Below, 7 crystals that contain selenium are compared by their band gap and mean nearest-neighbour distance, each calculated with PBE as implemented in VASP 6.6.1. One should expect the band gaps from PBE to fall below measured ones in most cases.

\begin{tabular}{lrrr}
\hline
crystal & structure & band gap (eV) & mean nearest-neighbour distance (Å) \\
\hline
Mg4Cd2Te3Se2S & Cm & 1.16 & 2.637 \\
GaInTl2Se4 & I-42m & 0.69 & 2.722 \\
Zn3Te2Se & P6\_3mc & 0.53 & 2.580 \\
Pt6TeSe5 & R32 & 0.00 & 2.593 \\
CaCuSeO & Cmcm & 0.00 & 2.233 \\
GaCuSe2 & P3m1 & 0.00 & 2.420 \\
CoPd3Te2SeS & P3m1 & 0.00 & 2.611 \\
\hline
\end{tabular}

Looking down the table, the crystals with a larger band gap mostly show a larger mean nearest-neighbour distance as well. Not every crystal follows this pattern. Compare Zn3Te2Se and CoPd3Te2SeS, whose band gap values are 0.53 eV and 0.00 eV, respectively. Although the band gap of Zn3Te2Se is larger, its mean nearest-neighbour distance (2.580 Å) is smaller than that of CoPd3Te2SeS (2.611 Å). The mean nearest-neighbour distance spans from 2.233 Å for CaCuSeO up to 2.722 Å for GaInTl2Se4.